# Table of surface energy and mean nearest-neighbour distance: films that contain rhenium

For 11 films that contain rhenium, surface energy and mean nearest-neighbour distance were calculated with PET-OMat-S in UPET 0.3.1, and the table gives the results.

```
crystal,crystal structure,film,surface energy (J/m²),mean nearest-neighbour distance (Å)
ReW3(0001),R-3m,4.5 Å,3.4,2.515
ReW2(001),Fmmm,19.8 Å,3.1,2.694
RuRe(10-10),R-3m,3.9 Å,2.9,2.550
NiRe3(0001),P6_3/mmc,8.7 Å,2.8,2.600
Ti2RuRe(110),Heusler,8.8 Å,2.6,2.620
Ni4ReMo(100),C2/m,15.3 Å,2.4,2.522
CoReP(010),Pnma,7.6 Å,2.2,2.259
NbReSi4(100),C2/m,15.8 Å,1.8,2.566
Re2SiGe(100),P2_1,9.7 Å,1.7,2.476
ReTeS(001),F-43m,10.0 Å,0.6,2.476
ReTe2(001),Pa-3,13.1 Å,0.4,2.656
```

The table shows no clear tendency connecting surface energy with mean nearest-neighbour distance.